Distance to the site's neighbours, maximum gap near the Fermi level and change in volume per atom of mercury-doped crystals

What follows are the calculated distance to the site's neighbours, maximum gap near the Fermi level and change in volume per atom of 12 mercury-doped crystals. The method was PBEsol, and the program was VASP.

```json
[
  {"crystal": "ZnAg2SiO4", "crystal structure": "Pc", "defect": "Hg-doped, cell of 32 atoms", "mean distance to neighbours (Å)": 2.248, "max. gap near the Fermi level (eV)": 0.29, "change in volume (%)": 2.09},
  {"crystal": "InP", "crystal structure": "zinc blende", "defect": "Hg-doped, cell of 32 atoms", "mean distance to neighbours (Å)": 2.529, "max. gap near the Fermi level (eV)": 0.47, "change in volume (%)": -0.28},
  {"crystal": "AlGaIn2N4", "crystal structure": "I-4", "defect": "Hg-doped, cell of 32 atoms", "mean distance to neighbours (Å)": 2.231, "max. gap near the Fermi level (eV)": 0.48, "change in volume (%)": 2.57},
  {"crystal": "ZnCd2Te3", "crystal structure": "P3m1", "defect": "Hg-doped, cell of 24 atoms", "mean distance to neighbours (Å)": 2.796, "max. gap near the Fermi level (eV)": 0.52, "change in volume (%)": 0.09},
  {"crystal": "Cd2SeS", "crystal structure": "P3m1", "defect": "Hg-doped, −2.4% biaxial strain in the (0001) plane, cell of 36 atoms", "mean distance to neighbours (Å)": 2.607, "max. gap near the Fermi level (eV)": 0.54, "change in volume (%)": 0.11},
  {"crystal": "Zn2Cd2SeS3", "crystal structure": "P3m1", "defect": "Hg-doped, cell of 32 atoms", "mean distance to neighbours (Å)": 2.553, "max. gap near the Fermi level (eV)": 0.63, "change in volume (%)": 1.72},
  {"crystal": "GaAlAs2", "crystal structure": "R3m", "defect": "Hg-doped, cell of 28 atoms", "mean distance to neighbours (Å)": 2.592, "max. gap near the Fermi level (eV)": 0.73, "change in volume (%)": 1.27},
  {"crystal": "GeB12C2", "crystal structure": "Cm", "defect": "Hg-doped, cell of 30 atoms", "mean distance to neighbours (Å)": 2.302, "max. gap near the Fermi level (eV)": 0.88, "change in volume (%)": 5.70},
  {"crystal": "AlCuGeSe4", "crystal structure": "I-4", "defect": "Hg-doped, cell of 35 atoms", "mean distance to neighbours (Å)": 2.627, "max. gap near the Fermi level (eV)": 0.89, "change in volume (%)": 0.63},
  {"crystal": "Al2GaInN4", "crystal structure": "Pm", "defect": "Hg-doped, cell of 32 atoms", "mean distance to neighbours (Å)": 2.264, "max. gap near the Fermi level (eV)": 1.61, "change in volume (%)": 2.44},
  {"crystal": "AlCuCl4", "crystal structure": "P-42c", "defect": "Hg-doped, cell of 24 atoms", "mean distance to neighbours (Å)": 2.499, "max. gap near the Fermi level (eV)": 2.09, "change in volume (%)": 4.60},
  {"crystal": "CaTaAlO5", "crystal structure": "C2/c", "defect": "Hg-doped, cell of 32 atoms", "mean distance to neighbours (Å)": 2.131, "max. gap near the Fermi level (eV)": 2.86, "change in volume (%)": 3.28}
]
```

In most cases, the crystals with the larger distance to the site's neighbours show the smaller change in volume per atom. Compare Hg-doped GeB12C2 with Hg-doped AlGaIn2N4. The distance to the site's neighbours is 2.302 Å for Hg-doped GeB12C2 and 2.231 Å for Hg-doped AlGaIn2N4. The change in volume per atom is 5.70 % for Hg-doped GeB12C2 and 2.57 % for Hg-doped AlGaIn2N4. So Hg-doped GeB12C2 has the larger distance to the site's neighbours but the larger change in volume per atom. Crystals that contain cadmium number 3 here. They have a mean change in volume per atom of 0.64 %, while the others have one of 2.48 %. The change in volume per atom is largest for Hg-doped GeB12C2 (5.70 %) and smallest for Hg-doped InP (-0.28 %).